# Band gap, maximum zone-centre phonon frequency without LO shift and refractive index across crystals of three elements

Below are band gap, maximum zone-centre phonon frequency without LO shift and refractive index of 11 crystals of three elements. None of the values is measured. They were computed in Quantum ESPRESSO with PBEsol.

```
crystal      structure  band gap (eV)  max. phonon at Γ, no LO shift (cm⁻¹)  long-wavelength refractive index
Si2SnO6           C2/c            3.2                                  1095                              1.77
Zr3HfO8          P-42m            4.1                                   705                              2.33
ZrHfO4           P-4m2            4.3                                   651                              2.30
ZrIn2F6           C2/m            2.7                                   565                              1.83
Al2CdS4         spinel            2.5                                   433                              2.55
SrCa3F8          Pm-3m            7.0                                   391                              1.52
NaLiTe          P4/nmm            2.3                                   362                              2.30
NbTl3Se4         I-43m            1.8                                   312                              3.00
MgPbS2            Pmmn            1.1                                   272                              3.10
ZrRhAs    half-Heusler            1.3                                   227                              4.09
Cs2SeBr6         Fm-3m            1.7                                   219                              2.13
```

Sorting by refractive index roughly reverses the order by band gap. The crystals with a higher refractive index mostly show a smaller band gap. Compare Zr3HfO8 with Cs2SeBr6. The refractive index of Zr3HfO8 is higher, at 2.33 against 2.13. The band gap of Zr3HfO8 is larger, at 4.1 eV against 1.7 eV. This breaks the trend. ZrHfO4 and ZrIn2F6 form another exception. ZrHfO4 has the higher refractive index, at 2.30 against 1.83. Yet its band gap is larger, at 4.3 eV against 2.7 eV.